**Computed Fermi velocity and formation energy for a set of crystals of space group P4/mmm**

Below are 14 crystals of space group P4/mmm with their Fermi velocity and formation energy. Every value comes from a WC calculation in GPAW 26.7.0.

| crystal | mean Fermi velocity (×10⁵ m/s) | formation energy (eV/atom) |
|---|---|---|
| ZrHfN2 | 10.394 | −1.9136 |
| CaNiO2 | 2.437 | −1.9029 |
| Al2RhIr | 4.494 | −0.9976 |
| HfTaC2 | 7.975 | −0.8549 |
| Al2Ir | 8.314 | −0.6372 |
| HfTaB2 | 7.704 | −0.5597 |
| TiTaRu2 | 3.397 | −0.5247 |
| HfTaGe2 | 5.028 | −0.2859 |
| Zr2TiIn | 2.897 | −0.1811 |
| Al2Cu | 10.195 | −0.0431 |
| Al2SbP | 6.114 | −0.0340 |
| Co2RuMo | 3.206 | −0.0274 |
| In2SbP | 7.581 | 0.0746 |
| Ga2SbP | 8.150 | 0.0799 |

Sorting by formation energy leaves the Fermi velocity without a recognisable pattern. ZrHfN2 and CaNiO2 have nearly the same formation energy, −1.9136 eV/atom and −1.9029 eV/atom, but clearly different Fermi velocities: 10.394 ×10⁵ m/s and 2.437 ×10⁵ m/s.